# Crystals that contain titanium: effective hole mass, minimum direct gap and effective electron mass

The effective hole mass, minimum direct gap and effective electron mass shown below were computed for 14 crystals that contain titanium using PBE+D3(BJ) in GPAW 26.7.0.

```
crystal            hole mass (mₑ)  minimum direct gap (eV)  electron mass (mₑ)
ZrTiN2Cl2 (P2/m)             0.85                     1.63                 1.3
HfTiAs2Br2 (Pm)              1.45                     0.99                 1.1
TiSnS4 (P3m1)                0.74                     0.59                 0.8
Hf4TiS10 (C2/m)              0.59                     0.49                 0.8
Ti2CO2 (I-4m2)               2.91                     0.91                 0.7
ZrHf2TiS8 (C2/m)             0.58                     0.35                 0.6
TiHgBi2O6 (P4mm)             1.02                     2.08                 0.6
ZrHfTiS6 (R3)                0.53                     0.90                 0.6
Hf2TiSnS8 (Cm)               0.65                     0.60                 0.5
TiPb9O11 (P4)                1.63                     1.94                 0.5
HfTi3N4Cl4 (Cmm2)            0.36                     0.82                 0.4
ZrTi3N4Cl4 (Cmm2)            0.39                     0.83                 0.4
HfTiGe2O8 (Pmm2)             3.78                     2.11                 0.4
ZrTiI2N2 (Pmm2)              0.30                     0.42                 0.3
```

Crystals with a larger effective hole mass tend to have a larger minimum direct gap as well. Among the departures from this tendency is TiSnS4. Its effective hole mass of 0.74 mₑ exceeds the 0.53 mₑ of ZrHfTiS6, whereas its minimum direct gap (0.59 eV) is smaller than the 0.90 eV found for ZrHfTiS6.

The effective hole mass ranges from 0.30 mₑ for ZrTiI2N2 to 3.78 mₑ for HfTiGe2O8. For the 4 entries that contain oxygen, the mean effective hole mass comes to 2.33 mₑ. The other entries average 0.64 mₑ.